The table lists the minimum direct gaps of 10 crystals of space group Imm2 that contain phosphorus, calculated with LDA in GPAW. Before these calculations, the structures had been relaxed with another method, r2SCAN. The mean atomic mass follows from the chemical formula alone and did not need any calculation.

| crystal | mean atomic mass (u) | minimum direct gap (eV) |
|---|---|---|
| Al2GaP2N | 33 | 0.783 |
| GaIn2P3 | 65 | 0.625 |
| AlIn2SbP2 | 73 | 0.152 |
| Ga5As3P2 | 64 | 0.809 |
| Ga5As4P | 68 | 0.546 |
| P3N5 | 20 | 3.255 |
| AlGa2As2P | 58 | 1.167 |
| Ga2InAs2P | 73 | 0.295 |
| Al2GaSbP2 | 51 | 0.671 |
| Ga2BAs2P | 55 | 0.599 |

On the whole, the mean atomic mass is lower where the minimum direct gap is larger. Against this tendency, Ga5As3P2 has a larger minimum direct gap than Al2GaSbP2 (0.809 eV against 0.671 eV) and still a higher mean atomic mass (64 u against 51 u).